**Exercise: Poisson's ratio and longitudinal speed of sound for a set of crystals of space group I-4m2**

Consider the following 9 crystals of space group I-4m2. Their Poisson's ratio and longitudinal speed of sound were calculated using the unnamed code at the HSE06 level, and the results are given in the table. The mean atomic mass column is obtained from the formula alone, not from the computed results.

| crystal | Poisson's ratio | mean atomic mass (u) | longitudinal speed of sound (km/s) |
|---|---|---|---|
| BaMgSi3 | 0.371 | 49.2 | 4.4 |
| Mg2Cd3S5 | 0.351 | 54.6 | 4.8 |
| Ga2CuPSe2 | 0.280 | 65.3 | 4.9 |
| SrCuAgGe2 | 0.261 | 80.9 | 4.3 |
| Mg2Cd3Se5 | 0.348 | 78.1 | 3.9 |
| Ga2CuPS2 | 0.278 | 49.7 | 5.7 |
| SrCuAuGe2 | 0.271 | 98.7 | 4.0 |
| SrTaNiAs2 | 0.340 | 95.4 | 3.9 |
| SrTiNiAs2 | 0.317 | 68.8 | 4.4 |

Taking the 4 crystals that contain strontium on their own, we find a mean longitudinal speed of sound of 4.2 km/s. For the remainder the mean is 4.7 km/s. As a general tendency, where the longitudinal speed of sound is higher, the mean atomic mass is lower. Compare Ga2CuPSe2 with BaMgSi3: Ga2CuPSe2 has the higher longitudinal speed of sound, 4.9 km/s as against 4.4 km/s, and yet its mean atomic mass (65.3 u) is higher than that of BaMgSi3 (49.2 u).